## Table of Fermi velocity and density of states near the Fermi level for crystals with the zinc-blende structure

Listed here are 7 crystals with the zinc-blende structure together with their Fermi velocity and density of states near the Fermi level, which were obtained from PBEsol calculations in FLEUR MaX-R8.1. The column of mean atomic masses is derived from the formulas rather than computed.

```
crystal	mean atomic mass (u)	mean Fermi velocity (×10⁵ m/s)	DOS within 0.2 eV of the Fermi level (states/eV per atom)
GePb	139.9	8.327	0.17
TiN	30.9	5.139	0.43
AgTe	117.7	6.014	0.80
MnAs	64.9	4.925	0.81
NiO	37.3	2.597	0.93
NiS	45.4	5.311	0.96
FeSi	42.0	1.986	1.52
```

There is a general tendency for the Fermi velocity to be lower where the density of states near the Fermi level is higher. One deviation concerns NiS and MnAs, where the density of states near the Fermi level is higher for NiS (0.96 states/eV per atom, compared with 0.81 states/eV per atom for MnAs) but the Fermi velocity of NiS (5.311 ×10⁵ m/s) is higher than that of MnAs (4.925 ×10⁵ m/s).